**Crystals of space group I-42d: band gaps**

The following table collects the calculated band gaps of 10 crystals of space group I-42d. The calculations were carried out in VASP 6.6.1 at the r2SCAN level. All calculations use structures relaxed beforehand with PBEsol. Mean atomic masses are included for reference. They are fixed by the formula and are not calculated quantities.

\begin{tabular}{lrr}
\hline
crystal & band gap (eV) & mean atomic mass (u) \\
\hline
ZnSiAs2 & 1.410 & 60.83 \\
HfSi2N4 & 3.627 & 41.53 \\
AlAgS2 & 2.476 & 49.74 \\
SiS2 & 3.359 & 30.74 \\
GaInN2 & 0.808 & 53.14 \\
GeSnSb2 & 0.000 & 108.72 \\
HgCdTe2 & 0.394 & 142.05 \\
Ge2SiN4 & 2.951 & 32.77 \\
CaCN2 & 3.977 & 20.03 \\
NaSbN2 & 1.720 & 43.19 \\
\hline
\end{tabular}

The largest band gap in the table belongs to CaCN2, with 3.977 eV, and the smallest to GeSnSb2, with 0.000 eV. The mean atomic mass and the band gap tend to move in opposite directions across the table. An exception is ZnSiAs2 compared with GaInN2. Although ZnSiAs2 has the higher mean atomic mass, 60.83 u against 53.14 u, its band gap of 1.410 eV is larger than the 0.808 eV of GaInN2. A mean band gap of 2.837 eV is found for the 4 crystals that contain silicon, and one of 1.562 eV for the rest.